# A table of density, mean nearest-neighbour distance, Debye temperature and density of states near the Fermi level for crystals that contain molybdenum

Each row of the table below is one of 7 crystals that contain molybdenum. The columns give the density, mean nearest-neighbour distance, Debye temperature and density of states near the Fermi level, which we calculated with PBEsol in the unnamed code.

```
crystal   structure  density (g/cm³)  mean nearest-neighbour distance (Å)  elastic Debye temperature (K)  DOS within 0.2 eV of the Fermi level (states/eV per atom)
TiTaMo2        P4mm           10.950                               2.7162                         357.16                                                        1.0
Al3Mo4       P6/mmm            7.516                               2.5466                         504.70                                                        0.6
TaIrWMo       F-43m           17.355                               2.7274                         305.62                                                        1.0
Ti3MoSi2       Fmm2            5.538                               2.5404                         615.23                                                        0.8
TiMo2B6        R-3m            6.588                               1.9409                         876.12                                                        0.4
MoSiC2       P6_3mc            5.353                               1.9242                         642.39                                                        0.3
NbCo4Mo        C2/m            9.697                               2.4898                         454.61                                                        1.3
```

As a rule, a higher Debye temperature went along with a lower density in this table. The rule was a tendency, and it had exceptions. The trend did not hold for every pair. TiMo2B6 had the higher Debye temperature (876.12 K against 615.23 K), yet its density (6.588 g/cm³) was higher than that of Ti3MoSi2 (5.538 g/cm³). Of all the crystals, TiMo2B6 had the highest Debye temperature (876.12 K), while TaIrWMo had the lowest (305.62 K).